## Crystals of space group Cmmm that contain silicon and their calculated minimum optical phonon frequency and mean nearest-neighbour distance

Listed below are minimum optical phonon frequency and mean nearest-neighbour distance for 6 crystals of space group Cmmm that contain silicon. None of the values is measured, since all come from MACE-MPA-0 calculations in MACE 0.3.16.

| crystal | min. optical phonon at Γ (cm⁻¹) | mean nearest-neighbour distance (Å) |
|---|---|---|
| TiSiO4 | 174.70 | 1.830 |
| HfSiO4 | 145.16 | 1.848 |
| ZrSiO4 | 143.03 | 1.856 |
| ZrSi | 106.93 | 2.723 |
| Ni3PdSi8 | 32.16 | 2.370 |
| HfSi | 29.90 | 2.711 |

In most cases, a larger mean nearest-neighbour distance goes with a lower minimum optical phonon frequency. A counterexample is found in ZrSi and Ni3PdSi8. With 2.723 Å against 2.370 Å, ZrSi has the larger mean nearest-neighbour distance. With 106.93 cm⁻¹ against 32.16 cm⁻¹, its minimum optical phonon frequency is still higher than that of Ni3PdSi8.